For 6 crystals of space group Immm, the table shows net spin moments per atom. These are results of HSE06 calculations run in VASP 6.6.1. Before these calculations, each structure was relaxed using r2SCAN. Mean atomic mass is not a calculated result. It follows from the formula.

| crystal | mean atomic mass (u) | net moment per atom (μB) |
|---|---|---|
| Sr3Ni2O5 | 46 | 0.00 |
| Ti3VO8 | 27 | 0.08 |
| NbV2SnO8 | 37 | 0.25 |
| Mo3PbO8 | 52 | 0.33 |
| Sr3Mn2O5 | 45 | 0.73 |
| BaSrFe6O8 | 43 | 1.50 |

At the top of the range in net spin moment per atom stands BaSrFe6O8, with 1.50 μB. At the bottom stands Sr3Ni2O5, with 0.00 μB. No clear pattern links the mean atomic mass to the net spin moment per atom among these crystals.